For 9 crystals that contain sulfur, the band gap, formation energy and effective hole mass were calculated with PBEsol. The program used was VASP. The table below shows the results.

| crystal | band gap (eV) | formation energy (eV/atom) | hole mass (mₑ) |
|---|---|---|---|
| Sr3SeS2 (P-3m1) | 2.10 | -2.15 | 0.50 |
| Mg3SeS2 (P-6m2) | 1.94 | -1.32 | 0.51 |
| Mg4GaInAg2S8 (Amm2) | 1.84 | -0.94 | 0.71 |
| LuAgS2 (R-3m) | 1.84 | -1.27 | 0.31 |
| MgZnCd2S4 (I-4) | 1.76 | -0.86 | 0.40 |
| In2S3 (Cc) | 1.55 | -0.56 | 0.59 |
| Zn3CdTeSe2S (Cm) | 0.79 | -0.57 | 0.22 |
| Al2In2Se3S3 (C2) | 0.72 | -0.71 | 0.60 |
| ZnCd4TeS4 (I-4m2) | 0.37 | -0.57 | 0.52 |

Of all crystals in the table, Sr3SeS2 has the largest band gap and ZnCd4TeS4 the smallest. As a rule of thumb for this table, the larger the band gap, the lower the formation energy. Not every pair of crystals follows it.

In2S3 and Al2In2Se3S3 do not follow this tendency. In2S3 has the larger band gap (1.55 eV against 0.72 eV), but its formation energy is higher (-0.56 eV/atom against -0.71 eV/atom). The 3 crystals that contain cadmium have a mean band gap of 0.97 eV. The mean for the other crystals is 1.67 eV.